### Results for crystals that contain oxygen: maximum zone-centre phonon frequency without LO shift, density, minimum optical phonon frequency and mean nearest-neighbour distance

The following 9 crystals that contain oxygen were calculated with HSE12s in the unnamed code. The table gives their maximum zone-centre phonon frequency without LO shift, density, minimum optical phonon frequency and mean nearest-neighbour distance.

| crystal | structure | max. phonon at Γ, no LO shift (cm⁻¹) | density (g/cm³) | min. optical phonon at Γ (cm⁻¹) | mean nearest-neighbour distance (Å) |
|---|---|---|---|---|---|
| Ti2Pb2O5 | P4/mmm | 541 | 7.894 | -171 | 2.120 |
| BaZn3O4 | Cmmm | 637 | 5.319 | -74 | 2.084 |
| NiAgO2 | R-3m | 580 | 7.144 | -1144 | 1.993 |
| AlGaAu2O4 | R-3m | 773 | 10.074 | 59 | 1.984 |
| VO2 | rutile | 847 | 4.781 | -124 | 1.897 |
| VO2 | P4_2/mnm | 846 | 4.781 | -124 | 1.897 |
| RuO2 | rutile | 754 | 7.301 | 208 | 1.887 |
| AlGaCu2O4 | R-3m | 824 | 5.781 | 58 | 1.874 |
| GeO2 | rutile | 899 | 6.377 | 181 | 1.861 |

As a rule, the maximum zone-centre phonon frequency without LO shift falls as the mean nearest-neighbour distance rises, although individual crystals deviate. VO2 (rutile) is an exception to this: its mean nearest-neighbour distance is larger than that of AlGaCu2O4 (1.897 Å against 1.874 Å), yet its maximum zone-centre phonon frequency without LO shift is higher (847 cm⁻¹ against 824 cm⁻¹). The mean nearest-neighbour distance is almost equal for NiAgO2 and AlGaAu2O4, at 1.993 Å and 1.984 Å. Their maximum zone-centre phonon frequency without LO shift differs clearly, with 580 cm⁻¹ against 773 cm⁻¹.

Negative phonon frequencies in the table correspond to imaginary modes. They mark the structure as unstable in the form considered here.